Listed below are the band gaps of 8 crystals that contain scandium, as calculated using PBE and the GPAW 26.7.0 code. The structures entering these calculations had been optimized with PBEsol. The mean atomic mass listed in the table follows from the composition and requires no calculation.

| crystal | band gap (eV) | mean atomic mass (u) |
|---|---|---|
| LaScFe4 (F-43m) | 0.000 | 67.9 |
| SrScIr4 (F-43m) | 0.000 | 150.2 |
| ScCd (CsCl type) | 0.000 | 78.7 |
| YSc5N6 (P4/mmm) | 0.000 | 33.1 |
| Sc2AlGaN4 (Pmmm) | 0.532 | 30.3 |
| Li2ScRhO4 (P-3m1) | 1.065 | 28.2 |
| Sc2AlInN4 (P2/m) | 1.437 | 36.0 |
| ScAl3Ga2N6 (C2/m) | 2.924 | 29.1 |

As a rule, though not without exceptions, crystals whose mean atomic mass is higher have a smaller band gap. Not all crystals follow this pattern. The mean atomic mass is higher for Sc2AlInN4 (36.0 u) than for Sc2AlGaN4 (30.3 u), whereas the band gap of Sc2AlInN4 (1.437 eV) is larger than that of Sc2AlGaN4 (0.532 eV). Separating the 3 crystals that contain aluminium from the others gives mean values of the band gap of 1.631 eV and 0.213 eV, respectively.